# Calculated band gaps of crystals that contain fluorine

The following entries cover 15 crystals that contain fluorine. Their band gaps are calculated values, obtained with PBEsol in FLEUR. The crystal structures had previously been relaxed with PBE. Unlike the other columns, the mean atomic mass comes from the formula rather than from the calculations.

```
crystal              band gap (eV)  mean atomic mass (u)
PdF2 (rutile)                 0.00                  48.1
SrCaF4 (R-3m)                 6.59                  33.9
CoF3 (R-3c)                   0.00                  29.0
DyBi2O4F (P4/mmm)             0.00                  82.9
LaYF6 (P2/m)                  6.55                  42.7
FeSnF4 (Cmmm)                 0.27                  41.8
LiFeF4 (Cmmm)                 0.66                  23.1
Cs2HF (R-3m)                  3.03                  71.5
Mn2ZnCoF8 (P2/m)              0.35                  32.2
SrF2 (Pnma)                   6.76                  41.9
LaLuF6 (P2/m)                 6.33                  53.5
Cu2NF (P-4m2)                 0.00                  40.0
FeCoF4 (Cmmm)                 0.00                  31.8
ZnHF (half-Heusler)           1.85                  28.5
Cu2AsF (P-4m2)                0.00                  55.3
```

With a mean atomic mass of 41.8 u, FeSnF4 nearly matches SrF2 (41.9 u). Its band gap of 0.27 eV, however, is clearly different from the 6.76 eV of SrF2. The values give no sign of a systematic link between the mean atomic mass and the band gap. Averaged over the 3 crystals that contain cobalt, the band gap is 0.12 eV. The remaining crystals average 2.67 eV.